# Fermi velocity and density of states near the Fermi level computed for a set of crystals of space group I4/mmm

Listed below are 9 crystals of space group I4/mmm with their Fermi velocity and density of states near the Fermi level, all calculated with PBE using FLEUR MaX-R8.1.

```
crystal  mean Fermi velocity (×10⁵ m/s)  DOS within 0.2 eV of the Fermi level (states/eV per atom)
LiAl3                              11.1                                                      0.333
Mn2Au                               4.2                                                      0.657
LuAg2                               6.4                                                      0.378
Co2Pd                               3.6                                                      0.898
PdBi2                               8.5                                                      0.422
TaPd3                               5.2                                                      0.373
VPt3                                3.0                                                      0.930
InAg3                              11.6                                                      0.311
RuSi2                               4.8                                                      0.636
```

Among these crystals, the density of states near the Fermi level is highest for VPt3 (0.930 states/eV per atom) and lowest for InAg3 (0.311 states/eV per atom). A higher Fermi velocity mostly goes with a lower density of states near the Fermi level in this table. PdBi2 has a higher Fermi velocity than TaPd3, 8.5 ×10⁵ m/s against 5.2 ×10⁵ m/s. Its density of states near the Fermi level is nevertheless higher, 0.422 states/eV per atom against 0.373 states/eV per atom.